Crystals with the half-Heusler structure: lattice parameter a and density of states near the Fermi level

This table lists 12 crystals with the half-Heusler structure. For each one it gives the lattice parameter a and density of states near the Fermi level. All values were calculated with r2SCAN in the unnamed plane-wave code.

| crystal | a (Å) | DOS within 0.2 eV of the Fermi level (states/eV per atom) |
|---|---|---|
| LiMgBi | 6.506 | 0.20 |
| NiSiC | 5.017 | 0.27 |
| GaNiAs | 5.681 | 0.31 |
| InNiSb | 6.218 | 0.34 |
| ZnNiSb | 5.882 | 0.36 |
| NiGeC | 5.193 | 0.36 |
| NiSnC | 5.527 | 0.40 |
| LiGaAu | 6.037 | 0.42 |
| NiPbC | 5.706 | 0.52 |
| MnPtSn | 6.207 | 0.55 |
| ScPdSn | 6.371 | 0.86 |
| PaSO | 6.028 | 1.10 |

Which crystal has the highest density of states near the Fermi level? That's PaSO, at 1.10 states/eV per atom. The lowest belongs to LiMgBi, at 0.20 states/eV per atom. Sort by the density of states near the Fermi level and look at the lattice parameter a. It jumps around. No clear relation. Now group them. Crystals that contain nickel: 7 of them, mean density of states near the Fermi level 0.37 states/eV per atom. All the others: mean density of states near the Fermi level 0.63 states/eV per atom. Take NiSiC 0.27 states/eV per atom, NiGeC 0.36 states/eV per atom, NiSnC 0.40 states/eV per atom, NiPbC 0.52 states/eV per atom. One element swaps for the next one down the group. The density of states near the Fermi level rises each time.